**Table of volume per atom and density for crystals that contain aluminium**

Listed here are 8 crystals that contain aluminium with their volume per atom and density, as calculated with SevenNet-l3i5 in SevenNet 0.13.0. Mean atomic masses are taken from the formula of each crystal. They are not calculated results.

| crystal | structure | volume per atom (Å³) | mean atomic mass (u) | density (g/cm³) |
|---|---|---|---|---|
| Ta2Al3Rh | P6_3/mmc | 15.6 | 90.96 | 9.702 |
| BaAl2SnO6 | R32 | 11.4 | 40.60 | 5.902 |
| AlGaN2O8 | C2 | 11.3 | 21.06 | 3.105 |
| Al2Cu | antifluorite | 16.2 | 39.17 | 4.019 |
| Al3Pd2 | P-3m1 | 16.3 | 58.76 | 5.999 |
| Ti3Al4Ni2 | C222 | 15.2 | 40.99 | 4.490 |
| Al2FeRuO6 | C2/m | 12.5 | 30.69 | 4.068 |
| La3AlC | Pm-3m | 28.2 | 91.14 | 5.363 |

No crystal here exceeds the volume per atom of La3AlC, which is 28.2 Å³, and none falls below that of AlGaN2O8, which is 11.3 Å³. I see a general tendency for the volume per atom to be larger in crystals whose mean atomic mass is higher. Compare Ti3Al4Ni2 and Al2Cu. Although the mean atomic mass of Ti3Al4Ni2 (40.99 u) is higher than that of Al2Cu (39.17 u), the volume per atom of Ti3Al4Ni2 (15.2 Å³) is smaller than that of Al2Cu (16.2 Å³). Among the crystals that contain oxygen, 3 in all, the volume per atom averages 11.7 Å³. The remaining crystals average 18.3 Å³.